Calculated density and volume per atom for crystals of space group R-3m

This table covers 11 crystals of space group R-3m. It shows density and volume per atom. These were computed with SevenNet-0, using SevenNet. Unlike the other columns, the mean atomic mass is not computed. The formula gives it.

<table>
<tr><th>crystal</th><th>density (g/cm³)</th><th>mean atomic mass (u)</th><th>volume per atom (Å³)</th></tr>
<tr><td>TlBiS2</td><td>7.1</td><td>119</td><td>27.97</td></tr>
<tr><td>In</td><td>6.9</td><td>115</td><td>27.65</td></tr>
<tr><td>BaZrN2</td><td>6.5</td><td>64</td><td>16.27</td></tr>
<tr><td>BaMgF4</td><td>4.3</td><td>40</td><td>15.31</td></tr>
<tr><td>SrZrN2</td><td>5.8</td><td>52</td><td>14.87</td></tr>
<tr><td>CoIrRu2Si8</td><td>6.5</td><td>56</td><td>14.52</td></tr>
<tr><td>CaZrN2</td><td>4.9</td><td>40</td><td>13.54</td></tr>
<tr><td>GaCuF4</td><td>5.1</td><td>35</td><td>11.31</td></tr>
<tr><td>Fe3Co2</td><td>8.4</td><td>57</td><td>11.27</td></tr>
<tr><td>TiTaC2</td><td>9.8</td><td>63</td><td>10.73</td></tr>
<tr><td>TiMoC2</td><td>6.8</td><td>42</td><td>10.30</td></tr>
</table>

- Compare mean atomic mass and density. In most cases, the crystal with the higher mean atomic mass also has the higher density.
- Compare TlBiS2 with TiTaC2. TlBiS2 has the higher mean atomic mass: 119 u against 63 u. Its density is lower, though: 7.1 g/cm³ against 9.8 g/cm³.
- The volume per atom of TlBiS2 is 27.97 Å³. For TiTaC2 it is 10.73 Å³. This is why TlBiS2 is the less dense crystal, even with the heavier atoms. Density depends only on mass and volume per atom.
- The mean atomic mass of BaZrN2 is 64 u. For TiTaC2, it is 63 u, nearly the same. But the density values are 6.5 g/cm³ and 9.8 g/cm³.